# Point defects in crystals that contain tellurium, calculated maximum shift of a host atom, outward shift of the neighbours and defect formation energy

The table lists the maximum shift of a host atom, outward shift of the neighbours and defect formation energy of 9 point defects in crystals that contain tellurium, calculated with MACE-MPA-0 in MACE.

| crystal | crystal structure | defect | max. shift of a host atom (Å) | mean outward shift of neighbours (Å) | defect formation energy (eV) |
|---|---|---|---|---|---|
| Cd6TeSe5 | Cm | Se vacancy (site 5 of 5), cell of 23 atoms | 1.453 | -0.255 | 2.71 |
| ScGeSbTe4 | – | Te-on-Sc antisite, sheet, cell of 28 atoms | 1.301 | -0.120 | 2.46 |
| RbFeTe2 | C2/c | Te vacancy, cell of 31 atoms | 0.587 | 0.565 | 1.26 |
| PdPtTe2Se2 | Pm | Pt vacancy, cell of 23 atoms | 0.528 | 0.245 | 1.71 |
| Ge6Te5Se | Cm | Ge-on-Te antisite (site 3 of 5), cell of 36 atoms | 0.355 | -0.251 | 1.15 |
| In4Te3 | R-3m | In vacancy (next to 3 In and 3 Te), cell of 27 atoms | 0.258 | 0.056 | 0.47 |
| SnPb2TeS2 | P3m1 | S-on-Sn antisite, cell of 24 atoms | 0.212 | 0.104 | 1.90 |
| Ge2Sb2Te5 | Cm | Sb-on-Ge antisite (site 1 of 2), cell of 36 atoms | 0.107 | 0.058 | -0.03 |
| GeTe | rock salt | Ge vacancy, cell of 31 atoms | 0.028 | 0.020 | 0.20 |

- At 2.71 eV, the defect formation energy of the Se vacancy in Cd6TeSe5 is the highest in the set. That of the Sb-on-Ge antisite in Ge2Sb2Te5, -0.03 eV, is the lowest.
- Crystals with a higher defect formation energy tend to have a larger maximum shift of a host atom.
- The S-on-Sn antisite in SnPb2TeS2 and the Te vacancy in RbFeTe2 run against this tendency: the S-on-Sn antisite in SnPb2TeS2 has the higher defect formation energy (1.90 eV against 1.26 eV), yet its maximum shift of a host atom is smaller (0.212 Å against 0.587 Å).

Defect energies are for neutral defects, with atoms exchanged with the pure elements.